For 7 crystals that contain germanium, PBEsol+D3(BJ) calculations in VASP 6.6.1 yield the band gap and mean nearest-neighbour distance shown in the table.

| crystal | band gap (eV) | mean nearest-neighbour distance (Å) |
|---|---|---|
| SiGeO4 (I4_1md) | 2.967 | 1.788 |
| Ge2N2O (Imm2) | 2.537 | 1.812 |
| Mg3ZnGe2O8 (R-3m) | 2.251 | 1.874 |
| ZnIn2GeO6 (P-6m2) | 0.000 | 1.963 |
| GeO2 (fluorite) | 0.000 | 2.058 |
| BeGeAs2 (I-42d) | 0.472 | 2.269 |
| MgGeP2 (I-42d) | 1.220 | 2.367 |

In general, where the mean nearest-neighbour distance is larger, the band gap is smaller. MgGeP2 and ZnIn2GeO6 go the other way. MgGeP2 has the larger mean nearest-neighbour distance, 2.367 Å against 1.963 Å, and still its band gap is larger, 1.220 eV against 0.000 eV. Measured band gaps are usually larger than those that PBEsol+D3(BJ) gives.